The table lists the band gap and electronic permittivity of 10 crystals of space group Pm, calculated with r2SCAN in the unnamed code.

| crystal | band gap (eV) | electronic relative permittivity |
|---|---|---|
| Si7SnC8 | 1.845 | 6.959 |
| Si7GeC8 | 2.373 | 6.744 |
| MgZnCd2Te4 | 1.585 | 6.754 |
| Al5In3N8 | 2.058 | 5.168 |
| Cs2AsPH4O8 | 5.112 | 2.412 |
| Si7PbC8 | 1.218 | 7.414 |
| Mg4Te3Se | 2.706 | 4.823 |
| GaAl3N4 | 4.146 | 4.472 |
| Sc3Al5N8 | 3.799 | 5.082 |
| SiGe4SnN8 | 2.415 | 4.881 |

The electronic permittivity and the band gap mostly move in opposite directions: crystals with a higher electronic permittivity usually show a smaller band gap. The tendency does not hold for Si7SnC8 and MgZnCd2Te4. Although Si7SnC8 has a higher electronic permittivity (6.959, compared with 6.754), its band gap is larger: 1.845 eV against 1.585 eV. A nearly equal electronic permittivity, 5.168 for Al5In3N8 and 5.082 for Sc3Al5N8, does not mean a similar band gap. The values are 2.058 eV and 3.799 eV. These calculations leave open whether all the crystals can be made, and a number of them exist only on paper.